Calculated defect formation energy and maximum shift of a host atom of point defects in crystals that contain palladium

This table collects calculated defect formation energy and maximum shift of a host atom for 9 point defects in crystals that contain palladium, obtained with PBEsol in the unnamed code.

```
crystal      crystal structure                                        defect  defect formation energy (eV)  max. shift of a host atom (Å)
Pd                         fcc             Pd interstitial, cell of 28 atoms                           6.7                           0.37
Na4CuPdF8                  P-1     F vacancy (site 3 of 4), cell of 27 atoms                           3.6                           0.76
TiPdGe                   P-62m                  Ti vacancy, cell of 26 atoms                           2.5                           0.56
PdSi                      Pnma             Pd interstitial, cell of 33 atoms                           2.4                           0.35
Ni3PdSi2Ge2                 Pm                  Pd vacancy, cell of 31 atoms                           2.0                           0.30
ScPd7As2                I4/mmm                  As vacancy, cell of 29 atoms                           2.0                           0.10
Pd4Mo                     R-3m  Pd vacancy (next to 12 Pd), cell of 34 atoms                           1.6                           0.04
Pd5GeSn                 P4/mmm   Pd vacancy (12-fold site), cell of 27 atoms                           1.3                           0.04
Mg4Pd3                     R-3                  Pd vacancy, cell of 27 atoms                           0.2                           0.20
```

Most crystals with a higher defect formation energy also show a larger maximum shift of a host atom. Compared with the Pd vacancy in Mg4Pd3, the Pd vacancy in Pd4Mo goes against the tendency. Its defect formation energy is higher (1.6 eV against 0.2 eV), but its maximum shift of a host atom is smaller (0.04 Å against 0.20 Å). The defects are neutral. For their energies, atoms are taken from or given to the pure elements.